Calculations with PBEsol, carried out in VASP, provide the minimum direct gap and Poisson's ratio of the 9 crystals that contain oxygen listed in the table below. The present calculations say nothing about whether each crystal can be synthesised, and certain of them exist only on paper.

| crystal | structure | minimum direct gap (eV) | Poisson's ratio |
|---|---|---|---|
| Sc2SiSnO7 | Cm | 4.06 | 0.32 |
| NbAlO4 | C2/c | 2.82 | 0.31 |
| ScGaIn2O6 | R3 | 2.55 | 0.33 |
| CoCuO2 | R-3m | 0.61 | 0.35 |
| HfTiSn2O8 | P-1 | 2.03 | 0.30 |
| SiGeSnO6 | P1 | 3.05 | 0.25 |
| ScAlBi2O6 | P-6m2 | 1.53 | 0.36 |
| Ti2AlCuO6 | R3 | 1.05 | 0.33 |
| Mg4SiGeO8 | P3m1 | 3.91 | 0.26 |

The highest Poisson's ratio in the table belongs to ScAlBi2O6, at 0.36, while the lowest is that of SiGeSnO6, at 0.25. As a general tendency, rather than a rule, the crystals with a larger minimum direct gap are those with a lower Poisson's ratio. Sc2SiSnO7 departs from this tendency: its minimum direct gap is larger than that of HfTiSn2O8 (4.06 eV against 2.03 eV), yet its Poisson's ratio is higher (0.32 against 0.30).